Films with (111) faces and their calculated surface energy, work function and mean nearest-neighbour distance

For 15 films with (111) faces we calculated the surface energy, work function and mean nearest-neighbour distance with r2SCAN in VASP, and the table collects the results.

| crystal | crystal structure | film | surface energy (J/m²) | work function (eV) | mean nearest-neighbour distance (Å) |
|---|---|---|---|---|---|
| Cr(111) | bcc | 4.1 Å | 3.574 | 3.96 | 2.16 |
| Ni2Si(111) | antifluorite | 6.1 Å | 1.495 | 4.43 | 2.24 |
| CoSi2(111) | fluorite | 15.3 Å | 1.669 | 5.24 | 2.29 |
| FeCo3(111) | Cu3Au type | 6.0 Å | 2.470 | 4.98 | 2.46 |
| Ni3Ge(111) | Cu3Au type | 8.1 Å | 1.828 | 4.91 | 2.47 |
| Ni3Sn(111) | Cu3Au type | 6.4 Å | 1.508 | 4.71 | 2.53 |
| Cu3Ag(111) | Cu3Au type | 8.6 Å | 1.252 | 4.71 | 2.57 |
| Ru(111) | fcc | 6.5 Å | 2.409 | 5.04 | 2.61 |
| TaRu3(111) | Cu3Au type | 8.9 Å | 2.463 | 4.72 | 2.63 |
| CdPt3(111) | Cu3Au type | 6.9 Å | 1.376 | 5.05 | 2.79 |
| YGa3(111) | Cu3Au type | 7.3 Å | 1.005 | 3.98 | 2.88 |
| Au(111) | fcc | 11.8 Å | 0.888 | 5.15 | 2.90 |
| Sn(111) | fcc | 8.2 Å | 0.284 | 3.61 | 3.15 |
| Th3Na(111) | Cu3Au type | 5.7 Å | 0.821 | 3.49 | 3.37 |
| Sr(111) | bcc | 8.1 Å | 0.468 | 2.49 | 4.05 |

If you sort by mean nearest-neighbour distance, the surface energy tends to drop as you go along. It is a tendency, not a strict rule. TaRu3(111) and Ni2Si(111) go against the trend. TaRu3(111) has the larger mean nearest-neighbour distance of the two (2.63 Å versus 2.24 Å), but its surface energy of 2.463 J/m² is higher than the 1.495 J/m² we get for Ni2Si(111). Of all the crystals here, Cr(111) has the highest surface energy, at 3.574 J/m², and Sn(111) has the lowest, at 0.284 J/m².